Maximum instantaneous d-shell moment and band gap in crystals with the half-Heusler structure

For 13 crystals with the half-Heusler structure, we calculated the maximum instantaneous d-shell moment and band gap with PBEsol+DMFT, using w2dynamics. The results are collected in the table that follows. The crystal structures used here had been relaxed beforehand with a different method, r2SCAN. The calculations assume a paramagnet at 600 K. The mean atomic mass in the table is not a result of the calculations. It follows directly from the chemical formula.

```
crystal  max. instantaneous moment of a d shell (μB)  band gap (eV)  mean atomic mass (u)
PtRhSi                                          1.16           0.00                 108.7
TiPtGe                                          1.57           0.86                 105.2
NbRhSn                                          1.74           0.69                 104.8
CoPtSi                                          1.38           0.00                  94.0
MnRhSb                                          3.92           0.00                  93.2
ScPdSb                                          0.73           0.21                  91.0
TiPtSi                                          1.57           0.87                  90.3
TiPdGe                                          1.60           0.57                  75.6
ScPdAs                                          0.78           0.46                  75.4
MgNiSb                                          0.90           0.00                  68.3
ScPdP                                           0.79           0.58                  60.8
CoSiGe                                          1.30           0.00                  53.2
AlCoGe                                          1.31           0.00                  52.8
```

Knowing the band gap of a crystal here tells us little about its mean atomic mass. In the series ScPdP 0.58 eV, ScPdAs 0.46 eV, ScPdSb 0.21 eV, only one element changes, moving down a group of the periodic table, and the band gap falls at every step. If we separate the 3 crystals that contain titanium from the rest, the mean band gap comes to 0.77 eV for that group and 0.19 eV for the others.